**The Young's modulus, density, volume per atom and band gap of crystals of space group Cc**

The table below lists the Young's modulus, density, volume per atom and band gap of 16 crystals of space group Cc, all calculated with PBE in the unnamed plane-wave code.

| crystal | Young's modulus (GPa) | density (g/cm³) | volume per atom (Å³) | band gap (eV) |
|---|---|---|---|---|
| Cs3La3Si2Br4 | 17.8 | 3.9 | 41.99 | 0.70 |
| Cs3La3Si2Cl4 | 19.0 | 3.6 | 39.21 | 0.77 |
| BaPI | 24.4 | 4.4 | 36.78 | 0.24 |
| Ga2Te3 | 35.2 | 5.2 | 33.20 | 0.60 |
| Ga2Te2S | 34.4 | 4.7 | 30.40 | 0.78 |
| Ga2S3 | 54.0 | 3.4 | 22.86 | 1.67 |
| BaSrIn2O5 | 104.9 | 5.9 | 16.79 | 1.03 |
| YGaInN3 | 127.4 | 5.8 | 15.06 | 1.63 |
| ScBS2O | 111.3 | 3.0 | 15.05 | 2.12 |
| YScAlN3 | 140.4 | 4.0 | 13.90 | 2.32 |
| ScAlInN3 | 164.8 | 4.7 | 13.50 | 2.31 |
| YAlGaN3 | 174.0 | 4.8 | 13.09 | 2.47 |
| Ge2SnN4 | 180.0 | 5.9 | 12.86 | 0.63 |
| ScBSO2 | 122.1 | 3.1 | 12.69 | 3.08 |
| ZrTiN2O | 222.7 | 5.2 | 11.79 | 1.66 |
| Ge2SiN4 | 287.5 | 5.0 | 10.98 | 2.33 |

A higher Young's modulus usually goes together with a smaller volume per atom in this table. Not every pair follows this rule. With 164.8 GPa against 122.1 GPa, ScAlInN3 has a higher Young's modulus than ScBSO2, but its volume per atom is larger: 13.50 Å³ compared with 12.69 Å³.